Maximum zone-centre phonon frequency without LO shift, mean nearest-neighbour distance and formation energy in crystals of space group R3m that contain carbon from calculations

I calculated the maximum zone-centre phonon frequency without LO shift, mean nearest-neighbour distance and formation energy of 16 crystals of space group R3m that contain carbon with PET-MAD-S 1.6. The program used was UPET 0.3.1. The results are collected in the table. The mean atomic mass column was not calculated. It comes from the formula of each crystal.

```
crystal     max. phonon at Γ, no LO shift (cm⁻¹)  mean nearest-neighbour distance (Å)  mean atomic mass (u)  formation energy (eV/atom)
SiSnC3                                   1129.71                                 1.86                  36.6                      0.7309
Si4GeC5                                   905.78                                 1.89                  24.5                     -0.1976
Si7SnC8                                   921.53                                 1.89                  25.7                     -0.1265
HfSi4C5                                   896.77                                 1.91                  35.1                     -0.2191
WSiC2                                     788.67                                 1.92                  59.0                      0.2128
VInC2                                     799.53                                 1.95                  47.4                      0.5356
Si7C3                                     825.84                                 1.98                  23.3                      0.1879
ZrHfAl4C5                                 844.27                                 2.08                  39.8                     -0.5611
ScTiCN                                    704.03                                 2.18                  29.7                     -1.5024
TiWGeC                                    645.86                                 2.27                  79.1                     -0.4321
Nb5Ge2SnC2                                652.11                                 2.29                  75.3                      0.1894
TiNbGeC                                   627.52                                 2.30                  56.4                     -0.7173
ZrTiCS                                    560.87                                 2.32                  45.8                     -1.4566
NbTlGeC                                   619.30                                 2.38                  95.5                      0.4079
ZrHf2PC                                   506.35                                 2.41                  98.2                     -0.9288
Ge2SnPb5C2                                468.28                                 2.58                 132.4                      0.8698
```

Of all crystals in the table, Ge2SnPb5C2 has the largest mean nearest-neighbour distance, at 2.58 Å. SiSnC3 has the smallest mean nearest-neighbour distance, at 1.86 Å. The maximum zone-centre phonon frequency without LO shift and the mean nearest-neighbour distance seem to move in opposite directions. There may be exceptions to this. One exception can be seen when ZrHfAl4C5 is compared with WSiC2. ZrHfAl4C5 has the higher maximum zone-centre phonon frequency without LO shift, 844.27 cm⁻¹ against 788.67 cm⁻¹. But its mean nearest-neighbour distance is larger, 2.08 Å against 1.92 Å.